Computed work function and mean nearest-neighbour distance of films with (100) faces

The table lists the work function and mean nearest-neighbour distance of 10 films with (100) faces, calculated with PBEsol in the unnamed plane-wave code.

| crystal | crystal structure | film | work function (eV) | mean nearest-neighbour distance (Å) |
|---|---|---|---|---|
| K11Ba6Na4Sb9(100) | – | 9 Å, Na at the surface | 2.751 | 3.436 |
| NiPdSiGe(100) | Pmn2_1 | 3.4 Å | 4.740 | 2.243 |
| In(100) | I4/mmm | 16.8 Å | 3.915 | 3.227 |
| YRh2Ge2(100) | I4/mmm | 4.1 Å | 4.429 | 2.471 |
| LaInO(100) | P4/nmm | 8.1 Å | 2.909 | 2.524 |
| Fe5Ni2(100) | C2/m | 4.1 Å | 4.743 | 2.364 |
| BaMgZnGe2(100) | – | 9 Å, Zn at the surface | 3.467 | 2.758 |
| ThMn2Ge2(100) | I4/mmm | 4.0 Å | 4.237 | 2.495 |
| ThPt2Si2(100) | P4/nmm | 6.4 Å | 4.231 | 2.546 |
| CoRuSiGe(100) | P2_1 | 13.9 Å | 4.408 | 2.326 |

A larger mean nearest-neighbour distance usually goes with a smaller work function in this set. One exception is In(100) compared with LaInO(100). Its mean nearest-neighbour distance is larger (3.227 Å against 2.524 Å), while its work function is larger (3.915 eV against 2.909 eV).